The table lists the ionisation energy and electron affinity of 14 films with (110) faces, calculated with PBEsol in Quantum ESPRESSO 7.5.

```
crystal,crystal structure,film,ionisation energy (eV),electron affinity (eV)
Ca3BN3(110),P4/mmm,10.0 Å,2.8,2.1
C(110),diamond,"3.8 Å, H-capped",3.9,1.1
BaTe(110),rock salt,9.8 Å,4.1,2.6
Ga2SbP(110),–,"8 Å, Sb at the surface",4.1,4.0
SnPbTe2(110),P4/mmm,12.7 Å,4.2,3.7
Mg4ZnO5(110),I4/mmm,4.2 Å,4.9,2.4
ZnTe(110),zinc blende,17.3 Å,5.1,3.5
InP(110),zinc blende,12.5 Å,5.2,4.1
ZnO(110),rock salt,6.0 Å,5.2,5.2
Cd2SeS(110),–,"8 Å, S at the surface",5.3,4.9
InN(110),zinc blende,14.1 Å,5.3,4.9
AgCl(110),–,"10 Å, Ag at the surface",5.5,4.7
LiAgCl2(110),–,"7 Å, Ag at the surface",6.1,4.1
SiO2(110),–,"9 Å, O at the surface",7.7,4.2
```

A larger electron affinity mostly goes with a higher ionisation energy, though not in every case. ZnO(110) runs against this trend: its electron affinity is larger than that of LiAgCl2(110) (5.2 eV against 4.1 eV), yet its ionisation energy is lower (5.2 eV against 6.1 eV). The mean ionisation energy is 5.9 eV among the 3 crystals that contain oxygen and 4.7 eV among the rest. The ionisation energy is highest for SiO2(110), at 7.7 eV, and lowest for Ca3BN3(110), at 2.8 eV.